## Values of Young's modulus and density across crystals of three elements

This table holds the Young's modulus and density for 11 crystals of three elements. None of it is measured: the numbers were computed with SevenNet-l3i5, using SevenNet 0.13.0.

<table>
<tr><th>crystal</th><th>structure</th><th>Young's modulus (GPa)</th><th>density (g/cm³)</th></tr>
<tr><td>ZnCdH4</td><td>Cmmm</td><td>56</td><td>4.93</td></tr>
<tr><td>Zn3Te2S</td><td>I-4m2</td><td>58</td><td>5.09</td></tr>
<tr><td>MgZn7Te8</td><td>Pm</td><td>46</td><td>5.15</td></tr>
<tr><td>Ga7Sb2As5</td><td>R3m</td><td>67</td><td>5.18</td></tr>
<tr><td>Cd2SeS</td><td>P4/mmm</td><td>74</td><td>6.23</td></tr>
<tr><td>ScTaO4</td><td>P2_1/c</td><td>239</td><td>6.58</td></tr>
<tr><td>LuGa3O6</td><td>R3</td><td>176</td><td>7.31</td></tr>
<tr><td>HfTi2C3</td><td>C2/m</td><td>417</td><td>7.79</td></tr>
<tr><td>ThPdSn</td><td>half-Heusler</td><td>71</td><td>9.64</td></tr>
<tr><td>TaNbC</td><td>P3m1</td><td>238</td><td>11.15</td></tr>
<tr><td>Os4Si3Ge</td><td>R3</td><td>158</td><td>13.64</td></tr>
</table>

If you sort by density, you will see the Young's modulus climb along with it for most of the crystals, though not for every one. An exception to watch for is ThPdSn. Its density of 9.64 g/cm³ is above the 6.58 g/cm³ of ScTaO4, and still its Young's modulus (71 GPa) is lower than that of ScTaO4 (239 GPa).